### Calculated distance to the site's neighbours and maximum gap near the Fermi level of point defects in crystals that contain zinc

Using SIESTA 5.4.2 with PBE+D3, we computed the distance to the site's neighbours and maximum gap near the Fermi level for a set of 10 point defects in crystals that contain zinc, listed in the table that follows.

```json
[
  {"crystal": "Zn2SeS", "crystal structure": "R3m", "defect": "25% P", "mean distance to neighbours (Å)": 2.33, "max. gap near the Fermi level (eV)": 1.502},
  {"crystal": "MgZn4O5", "crystal structure": "I-4m2", "defect": "10% Cl", "mean distance to neighbours (Å)": 2.42, "max. gap near the Fermi level (eV)": 1.228},
  {"crystal": "Zn2CdO3", "crystal structure": "P3m1", "defect": "Ga-doped, cell of 36 atoms", "mean distance to neighbours (Å)": 1.89, "max. gap near the Fermi level (eV)": 0.212},
  {"crystal": "ZnTe", "crystal structure": "wurtzite", "defect": "5.56% Ga, +1% biaxial strain in the (0001) plane", "mean distance to neighbours (Å)": 2.77, "max. gap near the Fermi level (eV)": 0.773},
  {"crystal": "MgZnO2", "crystal structure": "Cm", "defect": "25% La, −2% biaxial strain in the (10-10) plane", "mean distance to neighbours (Å)": 2.29, "max. gap near the Fermi level (eV)": 1.242},
  {"crystal": "ZnO", "crystal structure": "wurtzite", "defect": "4.17% Al", "mean distance to neighbours (Å)": 1.82, "max. gap near the Fermi level (eV)": 0.993},
  {"crystal": "LiZnP", "crystal structure": "half-Heusler", "defect": "12.5% Ga", "mean distance to neighbours (Å)": 2.50, "max. gap near the Fermi level (eV)": 0.995},
  {"crystal": "MgZn3O4", "crystal structure": "I-42m", "defect": "In-doped, cell of 32 atoms", "mean distance to neighbours (Å)": 2.14, "max. gap near the Fermi level (eV)": 1.093},
  {"crystal": "HgZnTe2", "crystal structure": "P6_3mc", "defect": "25% P", "mean distance to neighbours (Å)": 2.44, "max. gap near the Fermi level (eV)": 0.351},
  {"crystal": "ZnHgS2", "crystal structure": "P3m1", "defect": "4.17% Sb", "mean distance to neighbours (Å)": 2.64, "max. gap near the Fermi level (eV)": 0.270}
]
```

The maximum gap near the Fermi level does not follow the distance to the site's neighbours in any obvious way here. The largest maximum gap near the Fermi level belongs to Zn2SeS with 25% P and the smallest maximum gap near the Fermi level to Ga-doped Zn2CdO3, with 1.502 eV and 0.212 eV respectively.